**Mean nearest-neighbour distance and band gap of crystals that contain nitrogen**

The following table gives calculated mean nearest-neighbour distance and band gap for 6 crystals that contain nitrogen. The calculations used BLYP+D3(BJ) and were carried out in SIESTA 5.4.2. The mean atomic mass in the table is not a calculated result. It follows directly from the formula.

\begin{tabular}{lrrrr}
\hline
crystal & structure & mean atomic mass (u) & mean nearest-neighbour distance (Å) & band gap (eV) \\
\hline
LiN3 & R-3m & 12.2 & 1.46 & 3.2 \\
NaN3 & R-3m & 16.3 & 1.53 & 3.6 \\
NaNO2 & Imm2 & 17.2 & 1.58 & 2.3 \\
KN3 & R-3m & 20.3 & 1.61 & 4.2 \\
AlGa5N6 & Cm & 38.3 & 1.94 & 2.2 \\
AlGa3TlN5 & R3m & 51.1 & 1.97 & 0.0 \\
\hline
\end{tabular}

The order by mean atomic mass matches the order by mean nearest-neighbour distance exactly, from first to last. Take LiN3 1.46 Å, NaN3 1.53 Å, KN3 1.61 Å. Here one element steps down its group each time, and the mean nearest-neighbour distance goes up every time. Of the crystals listed, AlGa3TlN5 has the largest mean nearest-neighbour distance (1.97 Å) and LiN3 has the smallest mean nearest-neighbour distance (1.46 Å). As a rule, BLYP+D3(BJ) underestimates band gaps compared with measurement.